For 9 crystals of space group R-3m that contain germanium, the minimum direct gaps were calculated with PBE using FLEUR MaX-R8.1 and are given below. The mean atomic mass is not a calculated result but follows directly from the formula.

```
crystal   minimum direct gap (eV)  mean atomic mass (u)
GeSnTe2                      0.28                   112
Ge2TeSe                      0.29                    88
SiGe3                        0.34                    61
Mg4SiGe                      0.89                    33
ZnGeN2                       0.96                    42
Ge5SnN8                      1.04                    42
Si4Ge                        1.20                    37
Si3Ge3N8                     1.69                    30
MgGeN2                       2.68                    31
```

As a tendency, the mean atomic mass is lower for the crystals with a larger minimum direct gap. Ge5SnN8 and Mg4SiGe run against this tendency. The minimum direct gap is 1.04 eV for Ge5SnN8 and 0.89 eV for Mg4SiGe, but the mean atomic mass of Ge5SnN8, 42 u, is higher than that of Mg4SiGe, 33 u.